**Computed mean nearest-neighbour distance, density of states near the Fermi level and Fermi velocity for a set of crystals that contain silicon**

For 8 crystals that contain silicon, the mean nearest-neighbour distance, density of states near the Fermi level and Fermi velocity are given in the following table. The values were obtained from calculations with PBEsol in GPAW.

```
crystal            mean nearest-neighbour distance (Å)  DOS within 0.2 eV of the Fermi level (states/eV per atom)  mean Fermi velocity (×10⁵ m/s)
VSiO2 (R-3m)                                     1.859                                                        0.6                            3.62
VSiC2 (R3m)                                      1.904                                                        0.5                            2.62
TiCrSi2 (Imm2)                                   2.473                                                        0.5                            3.33
Ni2ReSi (Heusler)                                2.486                                                        1.2                            2.54
ZnRu2Si (P4/mmm)                                 2.519                                                        0.9                            3.89
TaWSi2 (P4/mmm)                                  2.520                                                        0.7                            5.69
ZrHfSiB (P4/mmm)                                 2.547                                                        0.4                            6.71
InAuSi (I4mm)                                    2.808                                                        0.4                           10.37
```

Of all crystals in the table, InAuSi has the largest mean nearest-neighbour distance, 2.808 Å, while VSiO2 has the smallest mean nearest-neighbour distance, 1.859 Å. A larger mean nearest-neighbour distance mostly goes with a higher Fermi velocity in this table, but not in every case. Not all crystals follow the trend, as Ni2ReSi and VSiO2 show. The mean nearest-neighbour distance is larger for Ni2ReSi (2.486 Å versus 1.859 Å), but the Fermi velocity of Ni2ReSi, 2.54 ×10⁵ m/s, is lower than that of VSiO2, 3.62 ×10⁵ m/s. The mean nearest-neighbour distance of Ni2ReSi (2.486 Å) is close to that of TaWSi2 (2.520 Å). Their Fermi velocity, however, differs clearly, with 2.54 ×10⁵ m/s for Ni2ReSi against 5.69 ×10⁵ m/s for TaWSi2.